# Table of formation energy, lattice parameter a and density for crystals of space group I-42d that contain tin

7 crystals of space group I-42d that contain tin were calculated with PBEsol in Quantum ESPRESSO. The table gives their formation energy, lattice parameter a and density.

```
crystal	formation energy (eV/atom)	a (Å)	density (g/cm³)
Ge2SnN4	-0.016	7.0164	6.1
Ge3Sn	0.136	7.4916	6.8
SnTe2	-0.038	5.9928	5.8
SnO2	-1.330	5.7821	3.8
SiSnP2	0.010	6.5750	4.2
GeSn2N4	0.082	7.2669	6.8
GeSn3	0.035	7.9888	7.2
```

GeSn3 has the largest lattice parameter a in the table, 7.9888 Å, and SnO2 the smallest, 5.7821 Å. The density and the lattice parameter a tend to increase together across the table.

Counterexample: SnTe2, density 5.8 g/cm³, lattice parameter a 5.9928 Å, against SiSnP2, density 4.2 g/cm³, lattice parameter a 6.5750 Å. The density is higher for SnTe2, the lattice parameter a smaller. The 4 crystals that contain germanium have a mean lattice parameter a of 7.4409 Å, the others one of 6.1166 Å.